Table of band gaps for 12 crystals of space group P6_3/mmc that contain oxygen. The calculations were done in VASP 6.6.1 with G0W0@PBE. The structures used here were relaxed with LDA first. Mean atomic mass is worked out from the formula, not computed in the runs.

| crystal | band gap (eV) | mean atomic mass (u) |
|---|---|---|
| InCuO2 | 1.73 | 52.59 |
| GaAgO2 | 2.07 | 52.40 |
| CsLiO | 3.23 | 51.95 |
| SrO | 4.15 | 51.81 |
| GaInO3 | 3.19 | 46.51 |
| GaCuO2 | 2.32 | 41.32 |
| LiInO2 | 3.37 | 38.44 |
| CuScO2 | 3.45 | 35.12 |
| AlCuO2 | 2.92 | 30.63 |
| LiGaO2 | 4.60 | 27.17 |
| MgO | 5.84 | 20.15 |
| NaLiO | 5.85 | 15.31 |

On the whole, crystals with a larger band gap have a lower mean atomic mass, though not every pair follows this. Not every pair follows it. For SrO the band gap is 4.15 eV and for AlCuO2 it is 2.92 eV, but the mean atomic mass of SrO (51.81 u) is higher than that of AlCuO2 (30.63 u). Likewise for CsLiO and GaCuO2: with 3.23 eV against 2.32 eV, CsLiO has the larger band gap, yet CsLiO is the one whose mean atomic mass is higher (51.95 u vs. 41.32 u). Down the group the band gap goes down step by step, as AlCuO2 2.92 eV, GaCuO2 2.32 eV, InCuO2 1.73 eV shows. On average, the band gap is 2.60 eV for the 4 crystals that contain copper and 4.04 eV for the others. Of all crystals in the table, NaLiO has the largest band gap (5.85 eV) and InCuO2 the smallest band gap (1.73 eV).